**Computed values of maximum atomic spin moment and degree of spin polarisation near the Fermi level for crystals that contain cobalt**

Listed in the table are the maximum atomic spin moment and degree of spin polarisation near the Fermi level of 11 crystals that contain cobalt, computed with PW91 using the SIESTA 5.4.2 code. The structures themselves come from an earlier relaxation with PBE, not from the method used for the properties. The mean atomic mass was not obtained from the calculations but simply worked out from each formula.

```
crystal,structure,mean atomic mass (u),max. spin moment of an atom (μB),degree of spin polarisation (%)
Fe2Co3Au3,Pmmm,110,3.03,65.91
Fe2Co3,I4/mmm,58,2.80,57.60
Fe4Co3,R-3m,57,2.60,70.15
CoPd,Fd-3m,83,1.89,74.00
Co5Pd3,P-6m2,77,1.85,58.60
Co2Cu2Ag,R-3m,71,1.69,45.76
CoRu,P2/m,80,1.24,10.27
La2MnCoSi2,P-4m2,75,1.22,43.08
AlCoCu,half-Heusler,50,0.88,49.76
Al4Co,R-3m,33,0.61,16.55
Co3RuSi3Ge,R3,54,0.31,54.00
```

As a rule, though not without exceptions, the crystals whose maximum atomic spin moment is larger also have a higher degree of spin polarisation near the Fermi level. One exception is worth pointing out: CoRu has a larger maximum atomic spin moment than Co3RuSi3Ge (1.24 μB against 0.31 μB), but its degree of spin polarisation near the Fermi level is lower, 10.27 % compared with 54.00 %.

Fe2Co3Au3 and CoPd likewise do not follow this pattern. With 3.03 μB, Fe2Co3Au3 has a larger maximum atomic spin moment than CoPd, which has 1.89 μB, but the degree of spin polarisation near the Fermi level of Fe2Co3Au3 (65.91 %) is lower than that of CoPd (74.00 %). The degree of spin polarisation near the Fermi level ranges from 10.27 % for CoRu up to 74.00 % for CoPd. The 3 crystals that contain iron have a mean degree of spin polarisation near the Fermi level of 64.55 %, while the rest average 44.00 %.